Calculated bulk modulus, mean nearest-neighbour distance, shear modulus and formation energy of crystals of space group Pm

Scope: 10 crystals of space group Pm. Quantities: bulk modulus, mean nearest-neighbour distance, shear modulus and formation energy. Method: SevenNet-0, run in SevenNet. Caveat: these results do not establish that every crystal here can be made. Some exist only on paper.

| crystal | bulk modulus (GPa) | mean nearest-neighbour distance (Å) | shear modulus (GPa) | formation energy (eV/atom) |
|---|---|---|---|---|
| CuPb3Te2Se2 | 36 | 2.7809 | 14 | -0.34 |
| SiGeSn2 | 48 | 2.5455 | 15 | 0.10 |
| Si3Ge2SnC2 | 97 | 2.0497 | 37 | 0.29 |
| Mg6ZnCd3O10 | 149 | 2.1655 | 62 | -2.04 |
| HfCo2NiSi4 | 152 | 2.3652 | 41 | -0.47 |
| NiPt2IrSi4 | 155 | 2.4035 | 36 | -0.66 |
| NiPdRu2Si4 | 180 | 2.4145 | 53 | -0.60 |
| TiTaNb2O8 | 184 | 1.9931 | 67 | -2.67 |
| NiRu3Si4 | 186 | 2.4238 | 58 | -0.62 |
| Fe2CoNiB4 | 257 | 1.9389 | 76 | -0.37 |

Fe2CoNiB4 has the highest bulk modulus in the table, 257 GPa, and CuPb3Te2Se2 the lowest, 36 GPa. Crystals with a higher bulk modulus mostly have a higher shear modulus as well. The tendency does not hold for NiPt2IrSi4 and Mg6ZnCd3O10. Although NiPt2IrSi4 has the higher bulk modulus, 155 GPa against 149 GPa, its shear modulus of 36 GPa is lower than the 62 GPa of Mg6ZnCd3O10. Averaged over the 5 crystals that contain nickel, the bulk modulus is 186 GPa. Over the remaining crystals it is 103 GPa.